This table brings together 8 crystals of space group Amm2 that contain tellurium and reports their minimum direct gap, density and mean nearest-neighbour distance, which we compute with r2SCAN in VASP. The calculations play no part in the mean atomic mass, which the formula already gives.

```
crystal       mean atomic mass (u)  minimum direct gap (eV)  density (g/cm³)  mean nearest-neighbour distance (Å)
Rb6SbPTe8                    105.4                      0.6              4.1                                2.975
Ga2In6Te7S                   109.6                      0.2              5.8                                2.836
MgCd3Te4                     109.0                      1.5              5.2                                2.818
Cd2Pb2TeSeS2                 113.7                      1.2              6.0                                2.700
MgZn3Te4                      91.4                      1.8              5.1                                2.666
ZnCd3Te2Se2                  102.0                      0.9              5.6                                2.630
Cd4TeSeS2                     90.0                      0.8              5.2                                2.604
Zn2Cd2TeSeS2                  78.3                      1.1              5.1                                2.466
```

The table shows a tendency for the mean atomic mass to increase along with the mean nearest-neighbour distance. Rb6SbPTe8 and Cd2Pb2TeSeS2 run against this trend: Rb6SbPTe8 has the larger mean nearest-neighbour distance (2.975 Å against 2.700 Å), yet its mean atomic mass is lower, 105.4 u against 113.7 u. At the top of the range in mean nearest-neighbour distance stands Rb6SbPTe8 with 2.975 Å. At the bottom stands Zn2Cd2TeSeS2 with 2.466 Å.